# Computed values of maximum zone-centre phonon frequency without LO shift and density for crystals of three elements

This entry records calculated maximum zone-centre phonon frequency without LO shift and density for 7 crystals of three elements. All values were obtained with BLYP+D3(BJ) as implemented in SIESTA 5.4.2.

```
crystal	structure	max. phonon at Γ, no LO shift (cm⁻¹)	density (g/cm³)
KNaH2	P4/mmm	915.2	1.567
NaNO2	Imm2	1263.7	2.226
Mg2PI	R-3m	320.4	3.749
Ba2PI	R-3m	216.9	4.516
Ag3PS4	I-42m	472.2	4.614
Ga4Se3S	R3m	324.7	4.774
In2TeSe	P-6m2	214.2	5.611
```

In most cases, a crystal with a higher maximum zone-centre phonon frequency without LO shift has a lower density. Ag3PS4 and Mg2PI run against this tendency. Ag3PS4 has the higher maximum zone-centre phonon frequency without LO shift of the two (472.2 cm⁻¹ against 320.4 cm⁻¹), yet its density is higher (4.614 g/cm³ against 3.749 g/cm³).